**Summary of band gap, ionisation energy, mean nearest-neighbour distance and surface energy in films with (110) faces**

For 10 films with (110) faces, we calculated the band gap, ionisation energy, mean nearest-neighbour distance and surface energy with PBE, using Quantum ESPRESSO, and collect the results here.

\begin{tabular}{lrrrrrr}
\hline
crystal & crystal structure & film & band gap (eV) & ionisation energy (eV) & mean nearest-neighbour distance (Å) & surface energy (J/m²) \\
\hline
CsAu(110) & CsCl type & 6.2 Å & 1.753 & 3.762 & 3.6385 & 0.12 \\
AlAs(110) & zinc blende & 22.3 Å & 0.984 & 5.301 & 2.4719 & 0.71 \\
CuBr(110) & zinc blende & 6.1 Å & 1.162 & 5.207 & 2.3775 & -0.05 \\
AlP(110) & zinc blende & 9.7 Å & 1.043 & 5.720 & 2.3561 & 0.90 \\
BeS(110) & zinc blende & 15.5 Å & 2.787 & 6.472 & 2.0816 & 0.62 \\
LiGaO2(110) & P4/mmm & 8.5 Å & 0.754 & 5.704 & 1.9722 & 0.18 \\
TiO2(110) & rutile & 9.9 Å & 1.374 & 7.363 & 1.8994 & 0.68 \\
TaAlO4(110) & I4\_1md & 6.9 Å & 3.426 & 7.965 & 1.8843 & 1.04 \\
SiO2(110) & rutile & 9.0 Å & 3.568 & 7.725 & 1.7461 & 1.14 \\
BN(110) & zinc blende & 12.8 Å & 2.516 & 6.665 & 1.5372 & 2.77 \\
\hline
\end{tabular}

Of all entries, TaAlO4(110) has the highest ionisation energy, at 7.965 eV, and CsAu(110) the lowest, at 3.762 eV. On the whole, entries whose ionisation energy is higher show a smaller mean nearest-neighbour distance. TaAlO4(110) runs against this trend: its ionisation energy is higher than that of BN(110) (7.965 eV against 6.665 eV), yet its mean nearest-neighbour distance, at 1.8843 Å, is larger than the 1.5372 Å of BN(110). For the 4 crystals that contain oxygen, the mean ionisation energy is 7.189 eV, compared with 5.521 eV for all other entries.